## Computed densities for crystals of space group Cmmm

Using LDA in VASP 6.6.1, we calculated the densities of 15 crystals of space group Cmmm, and the results are collected in the table below. The mean atomic mass in the table is not a calculated result, but follows directly from each formula.

| crystal | mean atomic mass (u) | density (g/cm³) |
|---|---|---|
| LiMg | 16 | 1.3 |
| CsRb | 109 | 2.1 |
| Si | 28 | 3.2 |
| TiAl2 | 34 | 3.7 |
| SnSe | 99 | 6.6 |
| Al3Ni5 | 47 | 7.1 |
| Li3Os | 53 | 7.1 |
| Sb | 122 | 7.2 |
| YNi4Si | 59 | 7.6 |
| TiMo | 72 | 8.0 |
| ZnAg | 87 | 9.7 |
| NbW | 138 | 14.2 |
| WC | 98 | 14.5 |
| HfTa | 180 | 16.0 |
| TaW | 182 | 18.7 |

The density spans the range from 1.3 g/cm³ for LiMg to 18.7 g/cm³ for TaW. As a loose trend, the mean atomic mass is higher in those crystals whose density is higher. The trend is not without exceptions. The density of YNi4Si is higher than that of CsRb, 7.6 g/cm³ compared with 2.1 g/cm³, but the mean atomic mass of YNi4Si is lower: 59 u against 109 u. Because density is the mean atomic mass divided by the volume per atom, a looser packing can cancel out heavier atoms. That is what happens with CsRb: its volume per atom is 86.32 Å³, against 12.73 Å³ for YNi4Si, so it is the less dense crystal. A further exception comes from TiMo and SnSe. The density of TiMo is higher, 8.0 g/cm³ compared with 6.6 g/cm³, but its mean atomic mass of 72 u is lower than the 99 u found for SnSe. The volume per atom explains why SnSe falls behind TiMo on density despite its heavier atoms. At 25.05 Å³ against 15.00 Å³, the extra room more than offsets the extra mass. With a density of 7.1 g/cm³, Al3Ni5 nearly matches Sb at 7.2 g/cm³, yet the two part company on mean atomic mass, with 47 u and 122 u.